## Sheets that contain selenium: mean nearest-neighbour distance, energy above the bulk and layer spacing

For 7 sheets that contain selenium, the mean nearest-neighbour distance, energy above the bulk and layer spacing were computed at the PBE+D3(BJ) level with GPAW. The results are collected in the table.

| crystal | form | mean nearest-neighbour distance (Å) | energy above the bulk (J/m²) | layer spacing (Å) |
|---|---|---|---|---|
| In6Se5S | 2 layers | 2.62 | 0.310 | 8.29 |
| Hf3Te2SeS3 | 2 layers | 2.63 | 0.426 | 6.21 |
| MoSe2 | 2 layers | 2.53 | 0.577 | 6.35 |
| ZrTiSe2S2 | 2 layers | 2.50 | 0.507 | 5.83 |
| HgSiSeC | 4 layers | 2.07 | 0.441 | 6.35 |
| In2SeS | 4 layers | 2.59 | 0.310 | 8.18 |
| GaIn3TeSe3 | 2 layers | 2.62 | 0.306 | 8.41 |

Crystals with a higher energy above the bulk tend to have a smaller layer spacing. Against this trend, the layer spacing of MoSe2 (6.35 Å) is larger than that of Hf3Te2SeS3 (6.21 Å), even though the energy above the bulk of MoSe2 (0.577 J/m²) is higher than that of Hf3Te2SeS3 (0.426 J/m²).